VASP calculations at the LDA level provide the density of states near the Fermi level and work function listed here for 8 films that contain tungsten. The crystal structures had been relaxed with PBE before these calculations.

```
crystal	crystal structure	film	DOS within 0.2 eV of the Fermi level (states/eV per atom)	work function (eV)
TiW2(100)	C2/m	7.8 Å	1.183	3.962
TiWO4(010)	Cmmm	10.4 Å	0.713	5.111
W4BO(100)	I-4m2	8.7 Å	0.540	4.860
HfWN2(11-20)	P-6m2	3.7 Å	0.595	3.487
WSiC2(11-20)	P3m1	9.3 Å	0.353	4.852
NbWMo2(010)	Cmm2	9.1 Å	0.818	4.841
Ti2W5Si5Ge3(100)	–	8 Å, Ti at the surface	0.621	4.399
Nb3W2Mo(11-20)	P3m1	6.8 Å	1.073	4.871
```

Work function shows no clear dependence on density of states near the Fermi level here. Work function ranges from 3.487 eV for HfWN2(11-20) to 5.111 eV for TiWO4(010).